**Calculated values of maximum atomic spin moment and density of states near the Fermi level across sheets that contain iron**

We report the maximum atomic spin moment and density of states near the Fermi level of 9 sheets that contain iron. Every value results from a calculation with LDA in GPAW. A preceding relaxation with rev-vdW-DF2 provides the crystal structures used here.

| crystal | form | max. spin moment of an atom (μB) | DOS within 0.2 eV of the Fermi level (states/eV per atom) |
|---|---|---|---|
| FeTe | 4 layers | 1.88 | 0.8 |
| Fe2AsCl | 4 layers | 2.24 | 0.5 |
| Fe2AsI | 2 layers | 2.28 | 0.6 |
| Ga2FeS4 | single layer | 3.07 | 0.7 |
| FeI2 | single layer | 3.25 | 1.3 |
| FeBr2 | 5 layers | 3.33 | 1.3 |
| FeCl2 | 3 layers | 3.38 | 0.9 |
| VFeBr6 | 2 layers | 3.44 | 1.5 |
| MnFeP2S6 | single layer | 3.82 | 0.9 |

The largest maximum atomic spin moment belongs to MnFeP2S6 (3.82 μB) and the smallest maximum atomic spin moment to FeTe (1.88 μB). A higher density of states near the Fermi level mostly goes with a larger maximum atomic spin moment in this set. One exception is FeTe: its density of states near the Fermi level is higher than that of Fe2AsI (0.8 states/eV per atom against 0.6 states/eV per atom), yet its maximum atomic spin moment is smaller (1.88 μB against 2.28 μB).